Using VASP with PBE+U, we calculated the volumes per atom for 16 crystals of space group Cmc2_1 that contain oxygen. The table shows what came out. The mean atomic mass in the table is not a result of the calculations. It follows directly from the formula.

```
crystal     volume per atom (Å³)  mean atomic mass (u)
Cr3FeO6                     10.3                  30.8
Li2TiMn3O8                  10.3                  25.3
Mn2SiO5                     10.8                  27.2
Mn2GeO5                     10.9                  32.8
Ca3Cr2O7                    11.7                  28.0
CaSmCoO4                    11.9                  44.8
Nb2CdNi2O9                  12.6                  40.0
CaNdFeO4                    13.1                  43.5
VCd2AsO6                    13.4                  44.7
V5BO9                       13.7                  27.3
BaNb2Cr2O9                  13.8                  40.8
SrGd2Ta2O9                  14.1                  64.9
MnCr2Bi3O9                  14.2                  62.0
SrEuNb2O7                   14.5                  48.9
BaMn4InO7                   14.6                  44.9
EuNb2Sb2O9                  14.7                  51.8
```

- The mean volume per atom is 13.9 Å³ for the 4 crystals that contain niobium and 12.4 Å³ for those that do not.
- As a rule of thumb for this table, the mean atomic mass is higher in crystals whose volume per atom is larger.
- Not every pair fits. V5BO9 has a volume per atom of 13.7 Å³ and CaSmCoO4 one of 11.9 Å³, so the volume per atom of V5BO9 is larger, but the mean atomic mass of V5BO9 is lower: 27.3 u, compared with 44.8 u for CaSmCoO4.